**Table of Fermi velocity, degree of spin polarisation near the Fermi level and net spin moment per atom for crystals that contain nickel**

The table below lists the Fermi velocity, degree of spin polarisation near the Fermi level and net spin moment per atom of 11 crystals that contain nickel, calculated with rSCAN in VASP. The crystal structures had been relaxed with PBEsol before these calculations. The mean atomic mass is taken from the formula of each crystal, not from the calculations.

```
crystal      structure  mean Fermi velocity (×10⁵ m/s)  degree of spin polarisation (%)  mean atomic mass (u)  net moment per atom (μB)
MnFeNiPt          P4mm                             3.0                               64                    91                      2.05
FeCoNi2          F-43m                             2.8                               73                    58                      1.48
Co2NiRu             Cm                             2.8                               35                    69                      1.24
MnNiRhSn         F-43m                             4.3                               44                    84                      1.20
MnNi2Sn        Heusler                             5.7                               23                    73                      1.09
MnNi2Si        Heusler                             5.1                               25                    50                      1.05
CoNi3           P4/mmm                             3.1                               70                    59                      0.97
CoNiPt2            R3m                             4.1                               62                   127                      0.81
CoNiSi    half-Heusler                             2.5                               65                    49                      0.64
NiCu              Pmmn                             2.6                               60                    61                      0.20
NiCu2Ag           R-3m                             6.1                               26                    73                      0.07
```

Taken as a whole, the table shows a tendency for the Fermi velocity to be lower in crystals whose degree of spin polarisation near the Fermi level is higher. Not every pair follows the pattern. For CoNi3 and NiCu, the degrees of spin polarisation near the Fermi level are 70 % and 60 %, so CoNi3 has the higher degree of spin polarisation near the Fermi level, yet the Fermi velocities are 3.1 ×10⁵ m/s and 2.6 ×10⁵ m/s, and the Fermi velocity of CoNi3 is the higher one. At 6.1 ×10⁵ m/s, the Fermi velocity of NiCu2Ag is the highest listed here. The lowest value, 2.5 ×10⁵ m/s, is that of CoNiSi. Averaged over the 5 crystals that contain cobalt, the Fermi velocity is 3.1 ×10⁵ m/s, compared with 4.5 ×10⁵ m/s for the rest.